We calculated the electron affinity, band gap and ionisation energy of 13 films with (110) faces with rSCAN in VASP 6.6.1. The table reports the results. The structures used here come from an earlier relaxation with PBE.

```
crystal,crystal structure,film,electron affinity (eV),band gap (eV),ionisation energy (eV)
C(110),diamond,"12.6 Å, H-capped",0.68,2.4,3.117
RbNaHI(110),P4mm,12.3 Å,1.37,3.5,4.910
Na2BrF(110),P4/mmm,11.2 Å,1.76,5.2,6.954
Al3PN2(110),Cmc2_1,15.1 Å,3.15,2.8,5.965
PbS(110),rock salt,8.5 Å,3.26,1.7,4.917
MgTe(110),zinc blende,6.9 Å,3.33,2.6,5.980
Ba2Te3(110),I4_1md,7.0 Å,3.45,0.9,4.360
BeSiN2(110),I-42d,7.2 Å,3.58,2.8,6.367
PbSe(110),rock salt,17.6 Å,3.84,1.1,4.891
CdS(110),zinc blende,6.3 Å,4.12,2.1,6.215
GaSb(110),zinc blende,13.2 Å,4.16,0.6,4.749
AgGaS2(110),I-42d,8.2 Å,4.35,1.9,6.258
AlSb(110),zinc blende,6.6 Å,4.97,0.2,5.169
```

Crystals with a larger electron affinity tend to have a smaller band gap. The tendency does not hold for BeSiN2(110) and PbS(110). Although the electron affinity is larger for BeSiN2(110), at 3.58 eV compared with 3.26 eV, its band gap of 2.8 eV is larger than the 1.7 eV of PbS(110). The electron affinity is largest for AlSb(110) (4.97 eV). It is smallest for C(110) (0.68 eV).